So we have 9 point defects in crystals that contain niobium. For each, the table shows the substitution energy, distance to the site's neighbours and change in volume per atom, calculated with PBEsol. The code was the unnamed code.

```
crystal     crystal structure                                                               defect  substitution energy (eV)  mean distance to neighbours (Å)  change in volume (%)
Ti2NbN3                I4/mmm                                            V-doped, cell of 30 atoms                      0.00                           2.0916                  -1.5
TaNbO5                   Amm2  Ru-doped, +2.4% biaxial strain in the (001) plane, cell of 28 atoms                      7.83                           1.9544                  -0.8
Nb4N3                  I4/mmm                                            W-doped, cell of 35 atoms                      1.85                           2.1604                  -0.4
Ta4NbN5                 P-6m2                                           Mo-doped, cell of 40 atoms                      1.51                           2.2033                  -0.4
TiNbAl2Ru4               R-3m                                           Ge-doped, cell of 32 atoms                      0.11                           2.6279                   0.0
BaNb3O6                   R3m                                           Ta-doped, cell of 30 atoms                     -0.05                           2.0800                   0.1
Nb                        bcc                                           Hf-doped, cell of 32 atoms                      0.22                           2.8895                   0.6
NbP                    I4_1md                                           Sn-doped, cell of 36 atoms                      3.30                           2.6723                   1.7
TaNbC2                   Pmma                                           Pb-doped, cell of 32 atoms                      7.88                           2.3406                   2.1
```

Which crystal has the largest distance to the site's neighbours? That's Hf-doped Nb, at 2.8895 Å. The smallest belongs to Ru-doped TaNbO5, at 1.9544 Å. Put the distance to the site's neighbours next to the change in volume per atom. Mostly, when one goes up, so does the other. The trend isn't perfect. Compare Mo-doped Ta4NbN5 with Ta-doped BaNb3O6. Distance to the site's neighbours: 2.2033 Å and 2.0800 Å. Change in volume per atom: -0.4 % and 0.1 %. So Mo-doped Ta4NbN5 has the larger distance to the site's neighbours, but its change in volume per atom is smaller. There are 3 crystals here that contain nitrogen. On average their distance to the site's neighbours is 2.1518 Å, against 2.4274 Å for the remaining ones.

A note on the defects. They are neutral. The energies refer to exchange of atoms with the pure elements.